The table below lists the density and mean nearest-neighbour distance of 11 crystals that contain strontium, as calculated with PET-MAD-S 1.6 in UPET 0.3.1. The mean atomic mass needs no calculation of this kind, since it follows from the formula alone.

```
crystal      structure  mean atomic mass (u)  density (g/cm³)  mean nearest-neighbour distance (Å)
SrSi2         I4_1/amd                 47.93             3.46                               2.6115
SrLi2Nb2O7        Cmcm                 33.28             4.73                               2.0025
Sr2Cu2SiGe        Pmm2                 67.17             4.85                               2.6858
BaSrTi2O6          R3m                 41.67             5.54                               2.0514
SrHfBi2Sb4      P4/mmm                146.39             8.66                               3.2481
Ba2SrTi3O9          Pm                 43.32             5.69                               2.0578
SrNi2Ge2        I4/mmm                 70.05             6.53                               2.5372
SrSi2             R-3m                 47.93             3.19                               2.7239
SrZrTiPbO6        Pmm2                 52.99             6.52                               2.0564
KSrZrNbO6       P4/nmm                 40.68             4.97                               2.1740
Sr4ZrTi3O12       Pmmm                 38.86             5.16                               2.1093
```

As a rule, though not always, the crystals whose mean atomic mass is higher are also those whose mean nearest-neighbour distance is larger. An exception is SrNi2Ge2: its mean atomic mass is higher than that of SrSi2 (R-3m) (70.05 u against 47.93 u), yet its mean nearest-neighbour distance is smaller (2.5372 Å against 2.7239 Å).

The calculations leave open whether each of these crystals can be made, and some of them have so far existed only on paper.